Calculations with PBEsol in VASP 6.6.1 give the maximum shift of a host atom and outward shift of the neighbours of the 10 point defects in crystals that contain gold shown in the table.

```
crystal     crystal structure                                                                defect  max. shift of a host atom (Å)  mean outward shift of neighbours (Å)
AuPd                     R-3m  Pd vacancy, +1% biaxial strain in the (0001) plane, cell of 31 atoms                          0.051                                −0.026
Ag6AuPd                P4/mmm                                   Pd-on-Au antisite, cell of 32 atoms                          0.021                                −0.018
BeAu                    P2_13                                   Be-on-Au antisite, cell of 32 atoms                          0.146                                 0.023
InAgAu3                  P3m1            Au vacancy (next to 2 Ag, 6 Au and 3 In), cell of 29 atoms                          0.338                                −0.144
CdAuSb           half-Heusler                                          Sb vacancy, cell of 23 atoms                          0.168                                 0.077
YAuPb            half-Heusler                                    Au-on-Y antisite, cell of 24 atoms                          0.042                                −0.030
Ni2AuSn               Heusler                                   Ni-on-Sn antisite, cell of 32 atoms                          0.082                                −0.029
Na2AuSn                 F-43m                                          Au vacancy, cell of 31 atoms                          0.132                                −0.011
Zr2AuIrSn2                R3m                                          Au vacancy, cell of 23 atoms                          0.198                                −0.126
Ti3Au                   Pm-3n                                   Ti-on-Au antisite, cell of 32 atoms                          0.034                                −0.001
```

The largest maximum shift of a host atom, 0.338 Å, belongs to the Au vacancy in InAgAu3, the smallest, 0.021 Å, to the Pd-on-Au antisite in Ag6AuPd. The maximum shift of a host atom of these crystals shows no clear dependence on their outward shift of the neighbours.